### Table of lattice parameter c and density for crystals of space group P2_12_12_1 that contain oxygen

Here are 7 crystals of space group P2_12_12_1 that contain oxygen with their lattice parameter c and density. The values were calculated with r2SCAN, using the unnamed code.

```
crystal,c (Å),density (g/cm³)
TiVO4,9.1105,4.305
Rb2SnO2,11.2710,4.373
TiSnO4,9.4604,5.442
Rb2PbO2,11.3057,5.457
Na2PbO2,9.7825,5.684
Li2PbO2,8.5165,6.254
HfTiO4,9.4934,6.772
```

In this table the lattice parameter c and the density show no clear relation to each other.